### Crystals of space group C2/m that contain selenium: calculated band gaps

Calculated values of the band gaps are reported for 10 crystals of space group C2/m that contain selenium. VASP was used throughout, with LDA as the method. The structures used here were obtained from a preceding relaxation with r2SCAN+D3(BJ). No calculation is involved in the mean atomic mass, which is fixed by the formula of each compound.

| crystal | band gap (eV) | mean atomic mass (u) |
|---|---|---|
| Sn2SeS3 | 0.8 | 69 |
| In2TeSe | 0.5 | 109 |
| Nb2PdSe2S4 | 0.0 | 64 |
| In4Se3S | 0.3 | 91 |
| Bi2TeSe2 | 0.2 | 141 |
| ZrSeS | 0.5 | 67 |
| WSeS | 0.9 | 98 |
| HfTiSe4 | 0.0 | 90 |
| Pt3Te4Se2 | 0.0 | 139 |
| As2Se3 | 0.6 | 77 |

No consistent trend linking the mean atomic mass to the band gap can be identified from the values listed.